PET-MAD-S 1.6 calculations in UPET 0.3.1 give the density, elastic constant C11, elastic constant C33 and elastic constant C44 of the 19 crystals of space group R-3m that contain tin listed here.

```
crystal,density (g/cm³),C11 (GPa),C33 (GPa),C44 (GPa)
MgSn3C4N8,3.784,85.64,175.9,16.8
TiSn3S8,3.997,87.72,96.3,26.4
GeSnS2,4.759,96.55,84.9,50.3
MgSn2P2,4.765,102.15,47.8,30.9
KSn2As2,5.032,68.46,60.4,16.2
Li4InCuSn2,5.314,91.85,110.4,7.3
LiSn2As2,5.561,91.37,53.7,10.6
Ge2Sn2Se3S,5.598,93.15,83.9,46.5
Li4InAuSn2,6.670,89.05,101.7,9.4
CdSn2As2,6.700,88.56,67.2,7.5
Ge5SnN8,6.733,452.92,484.8,140.3
AgSn2As2,6.904,89.31,66.6,4.0
Sn2Pb3Se3S2,6.975,82.12,71.2,38.5
MgSn2Bi2,7.509,70.67,52.9,24.0
InCuSn,7.643,89.09,84.1,24.2
SnPb6Se7,7.745,76.26,64.3,36.2
Ni3Sn2Te2,8.188,103.17,77.2,42.1
CuAgSn,8.342,130.41,120.2,10.9
PtSnO2,9.950,156.86,327.7,14.6
```

The elastic constant C11 does not follow the density in any clear way here.